### Table of change in volume per atom and distance to the site's neighbours for point defects in crystals that contain calcium

This table covers 8 point defects in crystals that contain calcium. It gives their change in volume per atom and distance to the site's neighbours, calculated with PBEsol. The program was the unnamed code.

```
crystal    crystal structure                      defect  change in volume (%)  mean distance to neighbours (Å)
Ba2CaWO6                I4/m   K-doped, cell of 30 atoms                  0.29                             3.00
CaC2                    C2/m  Si-doped, cell of 72 atoms                  0.65                             1.69
SrCaAu4O8                I-4                    6.25% Cl                  3.97                             2.32
Ca2Co2O5                Pbam  Pb-doped, cell of 36 atoms                  4.57                             2.18
CaCuAs              P6_3/mmc  Ge-doped, cell of 24 atoms                  0.66                             2.36
Ca5P8                   C2/m   K-doped, cell of 26 atoms                  1.82                             3.14
CaNiGe                P4/nmm  Ga-doped, cell of 24 atoms                  0.47                             2.42
SrCaIr3O8                R3m   N-doped, cell of 26 atoms                  0.24                             1.85
```

There is no clear link between the distance to the site's neighbours and the change in volume per atom in these data. Of all entries, K-doped Ca5P8 has the largest distance to the site's neighbours: 3.14 Å. At the other end is Si-doped CaC2, with 1.69 Å. SrCaAu4O8 with 6.25% Cl and Ge-doped CaCuAs have nearly the same distance to the site's neighbours: 2.32 Å and 2.36 Å. Their change in volume per atom differs clearly: 3.97 % and 0.66 %.